Below are 16 crystals of four elements. Their formation energy, band gap and mean nearest-neighbour distance were calculated with AM05. The program was SIESTA 5.4.2. The mean atomic mass was not calculated. It is taken from the formula.

```
crystal,structure,mean atomic mass (u),formation energy (eV/atom),band gap (eV),mean nearest-neighbour distance (Å)
LaB2ClO4,P-1,32,-2.747,4.42,1.671
Mg2GeSnO6,R3,34,-2.037,2.21,1.977
Fe2RuBiO6,R3,52,-1.066,0.00,1.981
ZrTi2Ta2N5,Immm,62,-1.715,0.00,2.153
Ba2TiNbO6,P4/mmm,51,-3.149,0.00,2.174
NaZr2BiO6,Fm-3m,51,-2.467,0.77,2.227
Zr8SiCN6,C2/m,53,-1.511,0.00,2.298
TiCoNiSi6,P3m1,37,-0.469,0.00,2.318
Li2TaNbS6,R3,48,-1.109,1.04,2.375
CoPt3SiGe3,Pm,111,-0.473,0.00,2.412
LiLaCu2P2,P-3m1,56,-0.829,0.00,2.498
CdHgSeS,R3m,106,-0.424,0.00,2.594
TaInSeS,Pmm2,102,-0.819,0.00,2.600
GaInSbAs,R3m,95,-0.157,0.00,2.642
CdHgTeSe,R3m,130,-0.328,0.00,2.703
CsRb4Ca2As3,I4/mmm,78,-0.638,0.00,3.391
```

The mean nearest-neighbour distance ranges from 1.671 Å for LaB2ClO4 to 3.391 Å for CsRb4Ca2As3. Crystals with a larger mean nearest-neighbour distance mostly have a higher formation energy as well. Not every pair follows the trend. For Ba2TiNbO6, the mean nearest-neighbour distance is 2.174 Å and the formation energy is −3.149 eV/atom. For Mg2GeSnO6, they are 1.977 Å and −2.037 eV/atom. So Ba2TiNbO6 has the larger mean nearest-neighbour distance but the lower formation energy. Compare NaZr2BiO6 with Fe2RuBiO6. The mean nearest-neighbour distance is 2.227 Å for NaZr2BiO6 and 1.981 Å for Fe2RuBiO6. NaZr2BiO6 thus has the larger mean nearest-neighbour distance. Its formation energy is nevertheless lower, with −2.467 eV/atom versus −1.066 eV/atom. This is another exception. Compare ZrTi2Ta2N5 with Ba2TiNbO6. The mean nearest-neighbour distance is almost equal, 2.153 Å against 2.174 Å. The formation energy is not, −1.715 eV/atom against −3.149 eV/atom.